### Computed volume per atom and density of states near the Fermi level for crystals that contain tantalum

We used VASP with rev-vdW-DF2 to calculate the volume per atom and density of states near the Fermi level of 17 crystals that contain tantalum. The table shows the values. The column for mean atomic mass is derived from the formula alone.

\begin{tabular}{lrrr}
\hline
crystal & volume per atom (Å³) & DOS within 0.2 eV of the Fermi level (states/eV per atom) & mean atomic mass (u) \\
\hline
TaAs (WC type) & 17.43 & 0.15 & 127.9 \\
Ta2PdSe6 (C2/m) & 22.18 & 0.16 & 104.7 \\
TaB (rock salt) & 12.06 & 0.19 & 95.9 \\
TaO2 (I4\_1/amd) & 11.84 & 0.23 & 71.0 \\
Hf2TaSe6 (P-3m1) & 23.74 & 0.30 & 112.4 \\
TiTaC2 (Pmmn) & 10.63 & 0.31 & 63.2 \\
HfTaSe4 (P2/m) & 23.08 & 0.37 & 112.6 \\
TaSnSe2S2 (Pm) & 23.94 & 0.39 & 87.0 \\
TaMoTeS3 (P3m1) & 20.20 & 0.46 & 83.4 \\
TaPt2Se6 (C2/m) & 22.01 & 0.47 & 116.1 \\
TaWSe4 (P2/m) & 21.14 & 0.50 & 113.4 \\
HfTaSe2S2 (P-6m2) & 21.91 & 0.55 & 96.9 \\
TaGe (R-3m) & 19.49 & 0.74 & 126.8 \\
TiTaTe2Se2 (P-6m2) & 24.43 & 0.78 & 107.0 \\
TaSeS (R3m) & 20.68 & 0.78 & 97.3 \\
TaAlSe4 (P-6m2) & 22.11 & 0.90 & 87.3 \\
TaGa2Ni (I4/mmm) & 14.70 & 1.22 & 94.8 \\
\hline
\end{tabular}

Across the table, the density of states near the Fermi level does not predict the volume per atom in any clear way. The density of states near the Fermi level ranges from 0.15 states/eV per atom for TaAs to 1.22 states/eV per atom for TaGa2Ni.